Listed below are the Young's modulus, static permittivity, refractive index and lattice parameter a of 10 crystals of space group F-43m that contain oxygen. All values were calculated with PBEsol in VASP.

```
crystal	Young's modulus (GPa)	static relative permittivity	long-wavelength refractive index	a (Å)
Na4WMoO8	78.2	6.18	1.702	9.1062
MgZnIn4O8	157.4	10.25	2.093	8.9438
ZnTeO4	20.7	6.44	1.687	8.5757
MgGa4CdO8	172.2	10.80	2.023	8.5109
Mg4SiPbO8	176.2	11.30	1.986	8.4469
Mg4SiSnO8	208.7	9.54	1.842	8.3555
ZnAl4CdO8	215.4	9.28	1.897	8.2557
TiSiO4	71.7	4.85	1.612	7.9080
BaSrTaAlO6	275.2	24.46	2.136	7.8629
CaLaTiAlO6	298.4	91.49	2.293	7.6012
```

The lattice parameter a ranges from 7.6012 Å for CaLaTiAlO6 to 9.1062 Å for Na4WMoO8. Crystals with a higher Young's modulus tend to have a smaller lattice parameter a. One exception is MgGa4CdO8, whose Young's modulus (172.2 GPa) is higher than that of TiSiO4 (71.7 GPa) while its lattice parameter a (8.5109 Å) is larger than that of TiSiO4 (7.9080 Å). Likewise, Na4WMoO8 has a higher Young's modulus than ZnTeO4 (78.2 GPa vs. 20.7 GPa) but a larger lattice parameter a (9.1062 Å vs. 8.5757 Å).